The table lists basal-plane Drude plasma energy and Fermi velocity for 6 crystals that contain titanium. All values were calculated with r2SCAN in the unnamed plane-wave code.

| crystal | basal-plane Drude plasma energy (eV) | mean Fermi velocity (×10⁵ m/s) |
|---|---|---|
| TiMoC (R3m) | 3.11 | 2.64 |
| LiTi2 (I4/mmm) | 3.25 | 3.28 |
| Ti2Cu (I4/mmm) | 3.68 | 3.61 |
| TiCd (P4/nmm) | 4.49 | 3.69 |
| TiVC2 (P4/mmm) | 4.82 | 4.59 |
| HfTiB2 (P4/mmm) | 7.07 | 6.53 |

The order by Fermi velocity and the order by basal-plane Drude plasma energy agree, with no exception. The highest basal-plane Drude plasma energy belongs to HfTiB2 (7.07 eV), and the lowest basal-plane Drude plasma energy to TiMoC (3.11 eV).